Films with (0001) faces and their surface energy, mean nearest-neighbour distance and work function

VASP was used with PBEsol for all entries. The table holds surface energy, mean nearest-neighbour distance and work function. It covers 10 films with (0001) faces.

```
crystal        crystal structure    film  surface energy (J/m²)  mean nearest-neighbour distance (Å)  work function (eV)
Ir3W(0001)              P6_3/mmc   4.4 Å                  2.875                                 2.56               5.320
Co(0001)                     hcp  17.9 Å                  2.520                                 2.41               5.131
CuAu2(0001)                P-3m1  19.8 Å                  0.811                                 2.65               4.964
Zr(0001)                     hcp  12.9 Å                  1.734                                 3.05               4.322
Ti3In(0001)             P6_3/mmc   4.7 Å                  1.788                                 2.69               4.316
LaAu3(0001)             P6_3/mmc   9.4 Å                  1.116                                 2.94               3.965
Nb2WMo2(0001)               R-3m  13.8 Å                  3.532                                 2.66               3.951
Mg(0001)                     hcp   7.7 Å                  0.623                                 3.18               3.891
Pb(0001)                     hcp  11.9 Å                  0.339                                 3.39               3.796
Lu(0001)                     hcp  10.7 Å                  1.278                                 3.31               3.450
```

There is an inverse trend here. Where the mean nearest-neighbour distance is larger, the work function is mostly smaller. An exception is Zr(0001) compared with Nb2WMo2(0001). Its mean nearest-neighbour distance is larger: 3.05 Å versus 2.66 Å. Its work function is larger: 4.322 eV versus 3.951 eV. CuAu2(0001) and Nb2WMo2(0001) have nearly the same mean nearest-neighbour distance: 2.65 Å and 2.66 Å. Their work function differs clearly: 4.964 eV and 3.951 eV. Ir3W(0001) has the largest work function in the table, at 5.320 eV. Lu(0001) has the smallest, at 3.450 eV.